**Calculated minimum direct gap and electron affinity for sheets that contain gallium**

This page lists the minimum direct gap and electron affinity of 9 sheets that contain gallium. I calculated all values with LDA in GPAW 26.7.0. The crystal structures were relaxed with PBE+D3(BJ) before these calculations.

```
crystal	form	minimum direct gap (eV)	electron affinity (eV)
GaInSeS	turned 180°, Se over Ga	0.975	4.923
AlGaIn2Se6	single layer	1.044	4.575
GaAgBr4	single layer	1.280	4.974
Ga5InTe6	single layer	1.366	3.614
GaSe	parallel, Se over Ga	1.367	4.178
GaTe	parallel, Te over Te	1.377	4.269
Li3AlGa2S6	single layer	2.637	4.383
LiGaCl4	3 layers	3.044	4.930
AlGaCl6	single layer	3.780	4.345
```

Of all entries, AlGaCl6 has the largest minimum direct gap, at 3.780 eV, and GaInSeS has the smallest, at 0.975 eV. Knowing the minimum direct gap of a crystal here tells you little about its electron affinity. The 3 crystals that contain indium have a mean minimum direct gap of 1.128 eV. The others average 2.248 eV.